Calculated basal-plane phonon-limited electron mobility at 300 K and lattice parameter a of crystals of space group I4/mmm

This table holds calculated basal-plane phonon-limited electron mobility at 300 K and lattice parameter a for 11 crystals of space group I4/mmm. I ran the calculations in Quantum ESPRESSO at the PBEsol level. Mobilities combine HSE06 bands (VASP) with GGA electron–phonon couplings (Quantum ESPRESSO).

<table>
<tr><th>crystal</th><th>basal-plane phonon-limited electron mobility at 300 K (cm²/(V s))</th><th>a (Å)</th></tr>
<tr><td>Mg3ZnO4</td><td>255.90</td><td>4.226</td></tr>
<tr><td>Sc2AlN3</td><td>614.89</td><td>3.094</td></tr>
<tr><td>Sc3AlN4</td><td>388.39</td><td>4.404</td></tr>
<tr><td>Sc2InN3</td><td>468.71</td><td>3.196</td></tr>
<tr><td>Ca2BeN2</td><td>152.88</td><td>3.516</td></tr>
<tr><td>InO</td><td>447.79</td><td>3.900</td></tr>
<tr><td>MgC2</td><td>56.49</td><td>3.577</td></tr>
<tr><td>Mg2ZnO3</td><td>269.91</td><td>2.996</td></tr>
<tr><td>Al2Os</td><td>99.10</td><td>3.156</td></tr>
<tr><td>Sc2GaN3</td><td>342.44</td><td>3.121</td></tr>
<tr><td>Al2GaN3</td><td>346.06</td><td>2.903</td></tr>
</table>

Of the crystals listed, Sc2AlN3 has the highest basal-plane phonon-limited electron mobility at 300 K (614.89 cm²/(V s)) and MgC2 the lowest basal-plane phonon-limited electron mobility at 300 K (56.49 cm²/(V s)). I see no clear relation between the lattice parameter a and the basal-plane phonon-limited electron mobility at 300 K in this table. One element changes down its group in Sc2AlN3 614.89 cm²/(V s), Sc2GaN3 342.44 cm²/(V s), Sc2InN3 468.71 cm²/(V s), and the basal-plane phonon-limited electron mobility at 300 K follows no single direction.